### The distance to the site's neighbours and change in volume per atom of point defects in crystals that contain copper

The table below holds the distance to the site's neighbours and change in volume per atom of 11 point defects in crystals that contain copper. All values were calculated with N12 in VASP.

```
crystal	crystal structure	defect	mean distance to neighbours (Å)	change in volume (%)
Cu2ZnSnSe4	I-4	Mn-doped, cell of 32 atoms	2.37	-2.4
Cu2HgSnSe4	I-42m	Bi-doped, cell of 40 atoms	2.76	1.0
Cu2HgGeS4	I-42m	Au-doped, cell of 32 atoms	2.47	-1.0
CuBC4N4	P-43m	Cd-doped, cell of 40 atoms	2.16	3.8
Cu2GeSe2S	Cmc2_1	P-doped, cell of 36 atoms	2.26	-0.3
CuInS2	P-4m2	As-doped, cell of 32 atoms	2.44	0.9
AlCu2BS4	I-4	Sn-doped, cell of 32 atoms	2.53	3.1
Cu3Au	Cu3Au type	Pt-doped, cell of 32 atoms	2.62	-0.8
Ga2CuAsSe2	I-4m2	Ge-doped, cell of 54 atoms	2.39	0.0
Cu	fcc	Cd-doped, cell of 27 atoms	2.62	2.8
TiAlCu2	Heusler	Hf-doped, cell of 32 atoms	2.64	0.8
```

The distance to the site's neighbours does not follow the change in volume per atom in any clear way here. The change in volume per atom ranges from -2.4 % for Mn-doped Cu2ZnSnSe4 to 3.8 % for Cd-doped CuBC4N4. A mean change in volume per atom of -0.4 % holds for the 4 crystals that contain selenium, and one of 1.4 % for the others.